**Results for crystals that contain silicon, band gaps**

Calculated here with HSE06@PBE in GPAW 26.7.0: band gaps of 15 crystals that contain silicon, one row per crystal. For the structures, a prior PBEsol relaxation was used. The column for mean atomic mass is fixed by each formula and was not calculated.

| crystal | structure | mean atomic mass (u) | band gap (eV) |
|---|---|---|---|
| SiGe | Pm | 50.36 | 0.9 |
| Si9Ge2Sn | Cm | 43.06 | 1.0 |
| Si3Ge | Pmn2_1 | 39.22 | 1.1 |
| Si2GeSnC4 | Pm | 36.94 | 1.7 |
| MgSiP2 | Pna2_1 | 28.58 | 2.5 |
| SiSnPb2O6 | R-3 | 65.72 | 3.0 |
| SiGe2SnO8 | C2/m | 35.00 | 3.7 |
| SiGe3O8 | C2/m | 31.16 | 4.2 |
| SiGe3O8 | P2 | 31.16 | 4.4 |
| Si2GeSnO8 | C2/m | 31.29 | 4.5 |
| Mg4SiSnO8 | P3m1 | 26.57 | 4.7 |
| SiGeO4 | P2_1/c | 27.45 | 5.0 |
| ZrSi3O8 | Cmmm | 25.29 | 5.1 |
| Si3SnO8 | C2/m | 27.58 | 5.4 |
| SiO2 | P4_2/mnm | 20.03 | 7.5 |

Range of band gap: from 0.9 eV for SiGe up to 7.5 eV for SiO2. As a rule, though with exceptions, the band gap is smaller in crystals whose mean atomic mass is higher. Not every pair follows the tendency. The mean atomic mass of SiSnPb2O6 is higher than that of Si3Ge (65.72 u versus 39.22 u), while its band gap of 3.0 eV is larger than the 1.1 eV of Si3Ge. Also off the trend are Si2GeSnO8 and MgSiP2. The mean atomic mass of Si2GeSnO8 is higher (31.29 u against 28.58 u), while its band gap is larger than that of MgSiP2 (4.5 eV against 2.5 eV). Those that contain oxygen, 10 in number, average a band gap of 4.8 eV. For the other crystals the mean is 1.4 eV.